Results for the minimum direct gaps of crystals of three elements

For 17 crystals of three elements, the minimum direct gaps were computed at the r2SCAN+rVV10 level with VASP. The values are given in the table. The geometries were taken from an earlier relaxation with PBEsol. The mean atomic mass was not a result of the calculations but followed from the chemical formula.

| crystal | mean atomic mass (u) | minimum direct gap (eV) |
|---|---|---|
| ScPO4 (I4_1/amd) | 23.32 | 5.57 |
| MgZnO2 (R3m) | 30.42 | 2.15 |
| SnSiO4 (C222_1) | 35.13 | 3.57 |
| Ge3SnO8 (C2) | 38.72 | 3.33 |
| MgCuP (Pnma) | 39.61 | 1.20 |
| LiNbS2 (P6_3/mmc) | 40.99 | 1.78 |
| HfSiO4 (I4_1/amd) | 45.10 | 6.36 |
| Ga2CdO4 (R3m) | 45.12 | 2.07 |
| YInO3 (R32) | 50.34 | 3.39 |
| TaNbO5 (I4mm) | 50.55 | 1.73 |
| W2MoO9 (P-3m1) | 50.64 | 0.83 |
| ScInS3 (P6_3/mmc) | 51.19 | 1.54 |
| AlIn3P4 (I-42m) | 61.92 | 1.71 |
| CaMg2Sb2 (P-3m1) | 66.44 | 1.89 |
| Ga5Sb4As (Cm) | 91.06 | 0.38 |
| Cd2PI (R3m) | 95.67 | 0.43 |
| ZnCdTe2 (P3m1) | 108.25 | 1.31 |

The extremes of the minimum direct gap were 6.36 eV for HfSiO4 and 0.38 eV for Ga5Sb4As. The minimum direct gap tended to fall as the mean atomic mass rose.

The comparison of CaMg2Sb2 with MgCuP ran counter to this: a mean atomic mass of 66.44 u against 39.61 u came with a minimum direct gap of 1.89 eV against 1.20 eV, so the minimum direct gap of CaMg2Sb2 was larger. A mean minimum direct gap of 3.22 eV was found for the 9 crystals that contain oxygen, and one of 1.28 eV for the rest.